# Volume per atom, band gap and density for a set of crystals of space group Imm2 that contain phosphorus

Here we give the volume per atom, band gap and density of 11 crystals of space group Imm2 that contain phosphorus. The values come from PBEsol calculations in the unnamed plane-wave code. Unlike the other columns, the mean atomic mass follows directly from the formula.

```
crystal      mean atomic mass (u)  volume per atom (Å³)  band gap (eV)  density (g/cm³)
In3SbAsP                    95.35                 29.23            0.0            5.416
Ga2In3P5                    63.88                 23.15            0.9            4.582
Al5AsP3N                    31.68                 18.30            1.2            2.875
ZrHfGa2P4F2                 57.11                 18.79            0.0            5.046
Al3In2As3P2                 59.73                 23.72            0.9            4.181
Al3AsP2                     36.30                 21.21            1.3            2.841
In3AsP2                     80.22                 26.28            0.2            5.070
Ga3SbAsP                    72.80                 23.59            0.3            5.125
In2BP3                      55.56                 19.87            0.2            4.644
Ga3AsP2                     57.67                 20.91            1.3            4.580
AlIn2As2P                   72.91                 25.26            0.5            4.793
```

The volume per atom and the mean atomic mass tend to rise together. A larger volume per atom usually comes with a higher mean atomic mass. Compare Al3AsP2 and ZrHfGa2P4F2: volume per atom 21.21 Å³ and 18.79 Å³, mean atomic mass 36.30 u and 57.11 u. Here the crystal with the larger volume per atom has the lower mean atomic mass, against the trend.

The mean volume per atom is 24.59 Å³ for the 6 crystals that contain indium, and 20.56 Å³ for the rest. In the series Al3AsP2 21.21 Å³, Ga3AsP2 20.91 Å³, In3AsP2 26.28 Å³, one element moves down its group. The volume per atom does not change in one direction. The band gaps here come from PBEsol. They are usually smaller than measured ones.